For 8 crystals with the half-Heusler structure that contain oxygen I computed the volume per atom and band gap using PBEsol as implemented in the unnamed plane-wave code. The values are collected below.

\begin{tabular}{lrr}
\hline
crystal & volume per atom (Å³) & band gap (eV) \\
\hline
LaOF & 15.38 & 4.879 \\
CeSO & 18.16 & 1.186 \\
CeSeO & 20.13 & 1.013 \\
HfSeO & 17.07 & 0.909 \\
ZrSeO & 17.33 & 0.878 \\
CeTeO & 24.29 & 0.759 \\
PaSO & 17.66 & 0.000 \\
TiSeO & 15.08 & 0.000 \\
\hline
\end{tabular}

CeTeO has the largest volume per atom in the table, 24.29 Å³, and TiSeO the smallest, 15.08 Å³. As far as I can tell, the band gap and the volume per atom vary independently in this table. The volume per atom grows steadily along CeSO 18.16 Å³, CeSeO 20.13 Å³, CeTeO 24.29 Å³. Mean volume per atom: 20.86 Å³ over the 3 crystals that contain cerium, 16.50 Å³ over the rest.